The following table contains 10 crystals of three elements. For each, the transverse speed of sound and density were computed with SevenNet-l3i5 in SevenNet.

```
crystal    structure  transverse speed of sound (km/s)  density (g/cm³)
YAl3O6          C2/m                             4.386             3.76
AlBP2            R3m                             4.323             2.66
ZrGeO4          Cmmm                             4.247             5.46
Si3SnC2         P321                             3.504             4.21
NaSbO2          R-3m                             2.615             5.07
NbNi2Rh       P4/mmm                             2.501             9.66
Y4As2S3        P-6m2                             2.317             4.31
LaSeO           Cmce                             2.284             6.14
Au3Pd3Sn2       Pmm2                             1.010            13.24
Ag4Au4Sn        Imm2                             0.901            13.19
```

At the two ends of the range in density are AlBP2, with 2.66 g/cm³, and Au3Pd3Sn2, with 13.24 g/cm³. As a rule, the crystals whose transverse speed of sound is higher are those whose density is lower. The tendency is not without exceptions.

Not every pair follows the trend, however. ZrGeO4 has a higher transverse speed of sound than Y4As2S3, with 4.247 km/s compared with 2.317 km/s, but its density of 5.46 g/cm³ is higher than the 4.31 g/cm³ of Y4As2S3. For the 3 crystals that contain tin, the density averages 10.21 g/cm³. The corresponding figure for the other crystals is 5.29 g/cm³.